# Bulk moduli of crystals of two elements

Below are bulk moduli for 11 crystals of two elements. The values were computed with PBE, using the unnamed plane-wave code. The column of mean atomic mass follows directly from each formula.

\begin{tabular}{lrr}
\hline
crystal & mean atomic mass (u) & bulk modulus (GPa) \\
\hline
MnHg (Pm-3m) & 128 & 75 \\
NiSb (NiAs type) & 90 & 112 \\
SnGe3 (I4/mmm) & 84 & 58 \\
PtAl2 (fluorite) & 83 & 129 \\
NiAs (NiAs type) & 67 & 133 \\
MoP (P-6m2) & 63 & 215 \\
MoN2 (P4/mbm) & 41 & 336 \\
TiSi2 (Fddd) & 35 & 140 \\
TiAl3 (I4/mmm) & 32 & 106 \\
ZrH2 (I4/mmm) & 31 & 130 \\
MgH2 (rutile) & 9 & 48 \\
\hline
\end{tabular}

The highest bulk modulus belongs to MoN2, at 336 GPa. The lowest belongs to MgH2, at 48 GPa. The data show no clear dependence of mean atomic mass on bulk modulus.